The mean nearest-neighbour distance and density shown here for 11 crystals that contain oxygen were obtained by calculation, with MACE-MPA-0 as the method and MACE as the program. The column for mean atomic mass is determined by the formula alone, not by the calculations.

```
crystal	mean nearest-neighbour distance (Å)	density (g/cm³)	mean atomic mass (u)
Mg2SO (I-42d)	2.125	2.29	24.2
CsLuMn2O6 (P-6m2)	2.085	6.69	51.4
Ba2ZrVO6 (P4/mmm)	2.194	6.04	51.3
GdMnO3 (R-3c)	2.067	7.32	52.0
Bi4PBrO4 (C2/m)	2.412	8.20	101.1
Zn2GeSnO6 (Ima2)	1.867	4.21	41.8
TiBiO3 (P4mm)	2.049	7.77	61.0
Ba2LaCu3O7 (Pmmm)	2.127	6.42	55.1
Al3In5O12 (P1)	1.974	6.48	42.4
KLaPdO3 (C2/m)	2.222	5.48	55.4
BaCO3 (C2/m)	1.586	3.98	39.5
```

Of all the crystals listed, Bi4PBrO4 has the highest density (8.20 g/cm³) and Mg2SO the lowest (2.29 g/cm³). The mean atomic mass and the density tend to move together. A higher mean atomic mass usually comes with a higher density, but not in every case. One exception is KLaPdO3 compared with CsLuMn2O6. Although the mean atomic mass of KLaPdO3 is higher, at 55.4 u against 51.4 u, its density of 5.48 g/cm³ is lower than the 6.69 g/cm³ of CsLuMn2O6. In KLaPdO3 the atoms are heavier than in CsLuMn2O6, yet KLaPdO3 is the less dense of the two. The larger volume per atom, 16.786 Å³ against 12.759 Å³, explains this fully, because density is the mean atomic mass over the volume per atom.